Calculated with r2SCAN in the unnamed plane-wave code, the effective electron mass, volume per atom and density of 8 crystals that contain oxygen are collected in the table below.

```
crystal     structure  electron mass (mₑ)  volume per atom (Å³)  density (g/cm³)
Hf3SnO8          Cmmm                0.67                 10.81             10.0
SrSnO3           Pnma                0.36                 13.26              6.4
MgCdO2         P4/nmm                0.27                 11.42              6.1
BaTiO3            R3m                1.29                 13.02              5.9
K2TaNbO6          R3m                0.58                 12.85              5.8
Zr2TiSnO8        Pmma                1.09                 12.10              5.5
BaCaTi2O6        Pmm2                0.76                 12.28              5.0
Ca2Zr2S3O3       Fmm2                0.52                 18.03              3.7
```

There is no evident trend linking density to effective electron mass in the data below. At the top of the effective electron mass range sits BaTiO3 with 1.29 mₑ. At the bottom is MgCdO2 with 0.27 mₑ.

Not all of these crystals are known to be makeable. Calculations of this kind do not settle the question, and some exist only on paper.